For 19 crystals of three elements, the shear modulus and minimum optical phonon frequency were calculated with PBE using the unnamed code, and the results are gathered in the following table.

| crystal | structure | shear modulus (GPa) | min. optical phonon at Γ (cm⁻¹) |
|---|---|---|---|
| NbSiO4 | Cmmm | 157 | 162.38 |
| Al2CoCu | Heusler | 63 | 151.37 |
| Ni2AgSn | Heusler | 30 | 135.44 |
| Si4GeC5 | P3m1 | 176 | 131.98 |
| Ti4Al3Ga | Pmmm | 70 | 128.44 |
| TiNb3N4 | P-6m2 | 189 | 123.27 |
| Si4SnC5 | R3m | 150 | 100.06 |
| Si14GeSn | P-42m | 57 | 85.68 |
| Ta7NbC8 | C2/m | 216 | 83.55 |
| LiAg3O2 | R-3m | 7 | 66.34 |
| Ti2CdPb | Pmmm | 43 | 66.28 |
| InPt5Pb | P4/mmm | 49 | 59.29 |
| Ca3PbF8 | P4/mmm | 32 | 58.80 |
| Cd3Ni3Au2 | Pmmm | 41 | 56.29 |
| Ag3Br2F | P-3m1 | 7 | 30.71 |
| K3SI | R3 | 5 | 27.42 |
| NbVO4 | Pmma | 27 | 21.31 |
| CuInS2 | P6_3/mmc | 14 | 16.09 |
| CaZnO2 | P-6m2 | 34 | −147.03 |

The highest minimum optical phonon frequency in the table is found for NbSiO4, namely 162.38 cm⁻¹, and the lowest for CaZnO2, namely −147.03 cm⁻¹. As a rough tendency, rather than a strict rule, the minimum optical phonon frequency is higher for those crystals whose shear modulus is higher. Ta7NbC8 runs against this tendency: its shear modulus of 216 GPa is higher than that of Al2CoCu (63 GPa), yet its minimum optical phonon frequency, 83.55 cm⁻¹, is lower than the 151.37 cm⁻¹ found for Al2CoCu. The 4 crystals that contain silicon have a mean minimum optical phonon frequency of 120.03 cm⁻¹, while the remaining ones have a mean of 58.50 cm⁻¹.

Where the table of phonon frequencies contains a negative value, this stands for an imaginary frequency. A structure with such a mode is not stable in the form in which it was calculated.